The table below gives the calculated distance to the site's neighbours and change in volume per atom of 7 cobalt-doped crystals that contain tin, obtained with r2SCAN in the unnamed code.

\begin{tabular}{lrrrr}
\hline
crystal & crystal structure & defect & mean distance to neighbours (Å) & change in volume (\%) \\
\hline
Au5Sn & R32 & Co-doped, cell of 24 atoms & 2.8711 & -1.951 \\
Ir5Sn7 & I4mm & Co-doped, cell of 36 atoms & 2.7081 & -0.937 \\
IrSn2 & fluorite & Co-doped, cell of 24 atoms & 2.6826 & -1.177 \\
Sn & diamond & Co-doped, cell of 32 atoms & 2.5428 & -2.203 \\
SiSn & wurtzite & Co-doped, cell of 36 atoms & 2.5367 & -0.328 \\
Cu2ZnSnSe4 & I-4 & Co-doped, cell of 40 atoms & 2.3853 & -1.902 \\
CdAg2SnSeS3 & Cm & Co-doped, cell of 32 atoms & 2.3359 & -1.659 \\
\hline
\end{tabular}

Co-doped SiSn has the largest change in volume per atom in the table (-0.328 %), and Co-doped Sn the smallest change in volume per atom (-2.203 %). Across these crystals, the change in volume per atom shows no clear trend with the distance to the site's neighbours. Co-doped Sn and Co-doped SiSn have nearly the same distance to the site's neighbours (2.5428 Å and 2.5367 Å) but clearly different changes in volume per atom (-2.203 % and -0.328 %).